Table of elastic constant C12, density and elastic constant C13 for crystals that contain aluminium

For 11 crystals that contain aluminium, the elastic constant C12, density and elastic constant C13 were calculated with SevenNet-0 using SevenNet and are given below.

| crystal | C12 (GPa) | density (g/cm³) | C13 (GPa) |
|---|---|---|---|
| Al3GaH12 (R-3m) | 12.5 | 1.43 | 9 |
| AlAs (wurtzite) | 48.9 | 3.59 | 38 |
| Ti3Al3C5 (P6_3/mmc) | 154.0 | 3.97 | 106 |
| YSc2AlO6 (R-3) | 126.3 | 4.15 | 61 |
| ScZn2Al3O8 (R-3m) | 111.8 | 4.41 | 102 |
| AlInTe3 (P6_3/mmc) | 45.1 | 5.37 | 30 |
| LuScAl2O6 (P4/mmm) | 127.9 | 6.23 | 127 |
| LuAlO3 (R3m) | 129.8 | 7.26 | 143 |
| GdMn2AlAs (I4mm) | 97.1 | 7.32 | 65 |
| Hf5AlSiC3 (R3m) | 104.2 | 10.50 | 121 |
| AlPtMo6 (P-4m2) | 158.5 | 10.61 | 153 |

The highest elastic constant C12 belongs to AlPtMo6 (158.5 GPa). The lowest belongs to Al3GaH12 (12.5 GPa). As a tendency, the elastic constant C13 is higher for the crystals with a higher elastic constant C12. Ti3Al3C5 does not follow this tendency: its elastic constant C12 is higher than that of LuScAl2O6 (154.0 GPa compared with 127.9 GPa), yet its elastic constant C13 is lower (106 GPa compared with 127 GPa). The comparison of YSc2AlO6 with Hf5AlSiC3 likewise departs from the trend: with a higher elastic constant C12 of 126.3 GPa against 104.2 GPa, YSc2AlO6 still has a lower elastic constant C13, 61 GPa compared with 121 GPa. With nearly equal elastic constant C12, 126.3 GPa for YSc2AlO6 and 127.9 GPa for LuScAl2O6, the two crystals still differ clearly in elastic constant C13, 61 GPa compared with 127 GPa.